Using VASP at the PBEsol level, we computed the density, elastic constant C11 and mean nearest-neighbour distance of 11 crystals of space group I-4m2. The table collects these results.

| crystal | density (g/cm³) | C11 (GPa) | mean nearest-neighbour distance (Å) |
|---|---|---|---|
| Ga3In2Sb5 | 5.6 | 84.4 | 2.706 |
| MgZn2Te3 | 5.0 | 75.5 | 2.662 |
| GaIn2Sb2As | 5.6 | 86.9 | 2.661 |
| CaLiGaP2 | 3.3 | 147.0 | 2.574 |
| Mg4CdSe3S2 | 3.4 | 80.2 | 2.511 |
| ZrHfS4 | 4.8 | 226.6 | 2.508 |
| Ga3As2N | 5.6 | 164.3 | 2.243 |
| NaLu2CuO4 | 8.5 | 238.8 | 2.201 |
| Be5SeS4 | 2.8 | 188.1 | 2.113 |
| ZrGeO4 | 5.1 | 307.4 | 1.931 |
| Lu2AsPO8 | 6.8 | 282.5 | 1.727 |

No crystal in the table exceeds ZrGeO4 in elastic constant C11 (307.4 GPa), and none falls below MgZn2Te3 (75.5 GPa). In most cases, the crystal with the larger mean nearest-neighbour distance has the lower elastic constant C11. The tendency does not hold for GaIn2Sb2As and Mg4CdSe3S2. The mean nearest-neighbour distance of GaIn2Sb2As is larger, 2.661 Å against 2.511 Å, but its elastic constant C11, 86.9 GPa, is higher than that of Mg4CdSe3S2, 80.2 GPa. Compare Mg4CdSe3S2 and ZrHfS4. The mean nearest-neighbour distance hardly differs (2.511 Å against 2.508 Å), while the elastic constant C11 differs clearly (80.2 GPa against 226.6 GPa).